Crystals of space group C2/m that contain palladium, calculated mean nearest-neighbour distance, formation energy and density

We ran PET-OMat-S calculations in UPET 0.3.1 for 11 crystals of space group C2/m that contain palladium and report their mean nearest-neighbour distance, formation energy and density in the following table.

```json
[
  {"crystal": "PdTeSe", "mean nearest-neighbour distance (Å)": 2.604, "formation energy (eV/atom)": -0.32, "density (g/cm³)": 7.6},
  {"crystal": "CaLaPd4Ge4", "mean nearest-neighbour distance (Å)": 2.681, "formation energy (eV/atom)": -0.78, "density (g/cm³)": 7.6},
  {"crystal": "SrLaPd4As4", "mean nearest-neighbour distance (Å)": 2.701, "formation energy (eV/atom)": -0.84, "density (g/cm³)": 7.8},
  {"crystal": "Ni2PdSb4", "mean nearest-neighbour distance (Å)": 2.652, "formation energy (eV/atom)": -0.21, "density (g/cm³)": 8.4},
  {"crystal": "Cd4Pd3", "mean nearest-neighbour distance (Å)": 2.757, "formation energy (eV/atom)": -0.23, "density (g/cm³)": 8.6},
  {"crystal": "Fe3Ni2Pd", "mean nearest-neighbour distance (Å)": 2.489, "formation energy (eV/atom)": 0.01, "density (g/cm³)": 8.9},
  {"crystal": "Ni4Pd", "mean nearest-neighbour distance (Å)": 2.472, "formation energy (eV/atom)": 0.03, "density (g/cm³)": 9.6},
  {"crystal": "Ni5Pd2", "mean nearest-neighbour distance (Å)": 2.551, "formation energy (eV/atom)": 0.03, "density (g/cm³)": 9.9},
  {"crystal": "Co5Pd3", "mean nearest-neighbour distance (Å)": 2.546, "formation energy (eV/atom)": 0.08, "density (g/cm³)": 10.0},
  {"crystal": "CuAgPd2", "mean nearest-neighbour distance (Å)": 2.705, "formation energy (eV/atom)": -0.07, "density (g/cm³)": 10.6},
  {"crystal": "Au3Pd2", "mean nearest-neighbour distance (Å)": 2.839, "formation energy (eV/atom)": -0.10, "density (g/cm³)": 15.9}
]
```

At the top of the range in formation energy sits Co5Pd3 with 0.08 eV/atom, and at the bottom SrLaPd4As4 with -0.84 eV/atom. The density and the formation energy broadly follow each other in this table: where one is higher, the other is mostly higher. An example that does not fit is Au3Pd2, whose density (15.9 g/cm³) is higher than that of Ni4Pd (9.6 g/cm³), although its formation energy (-0.10 eV/atom) is lower than that of Ni4Pd (0.03 eV/atom). CuAgPd2 and Ni5Pd2 are another exception. CuAgPd2 has the higher density (10.6 g/cm³ against 9.9 g/cm³), yet its formation energy is lower than that of Ni5Pd2 (-0.07 eV/atom against 0.03 eV/atom). Splitting the table helps here: 4 crystals contain nickel, with a mean formation energy of -0.03 eV/atom, while the other crystals average -0.32 eV/atom.